## Effective hole mass and band gap of crystals that contain gallium

Below are the effective hole mass and band gap of 12 crystals that contain gallium. The values are results of PBE calculations carried out with SIESTA 5.4.2.

```json
[
  {"crystal": "AlGaO3", "structure": "R-3", "hole mass (mₑ)": 1.65, "band gap (eV)": 3.71},
  {"crystal": "MgZn5Al3GaO12", "structure": "Cm", "hole mass (mₑ)": 1.52, "band gap (eV)": 1.84},
  {"crystal": "SrLuGaO4", "structure": "I4mm", "hole mass (mₑ)": 1.48, "band gap (eV)": 3.43},
  {"crystal": "Ga4N3F3", "structure": "C2", "hole mass (mₑ)": 1.23, "band gap (eV)": 1.10},
  {"crystal": "Y2AlGaO6", "structure": "R-3", "hole mass (mₑ)": 1.04, "band gap (eV)": 4.54},
  {"crystal": "Sc2GaH9", "structure": "P-3m1", "hole mass (mₑ)": 0.67, "band gap (eV)": 1.97},
  {"crystal": "Al2Ga3InN6", "structure": "Cm", "hole mass (mₑ)": 0.55, "band gap (eV)": 1.72},
  {"crystal": "GaTlTeSe", "structure": "Fmmm", "hole mass (mₑ)": 0.51, "band gap (eV)": 0.50},
  {"crystal": "Sc3GaInN5", "structure": "Cm", "hole mass (mₑ)": 0.46, "band gap (eV)": 1.46},
  {"crystal": "Ga4P3F3", "structure": "C2", "hole mass (mₑ)": 0.35, "band gap (eV)": 0.74},
  {"crystal": "Al3Ga2SbP4", "structure": "Cm", "hole mass (mₑ)": 0.32, "band gap (eV)": 0.74},
  {"crystal": "AlGa4SbP4", "structure": "Cm", "hole mass (mₑ)": 0.28, "band gap (eV)": 0.70}
]
```

The band gap and the effective hole mass tend to increase together: crystals with a larger band gap mostly have a larger effective hole mass. This does not hold for Y2AlGaO6 and MgZn5Al3GaO12: Y2AlGaO6 has the larger band gap of the two, 4.54 eV compared with 1.84 eV, while its effective hole mass of 1.04 mₑ is smaller than the 1.52 mₑ of MgZn5Al3GaO12. Band gaps calculated with PBE are usually smaller than measured ones.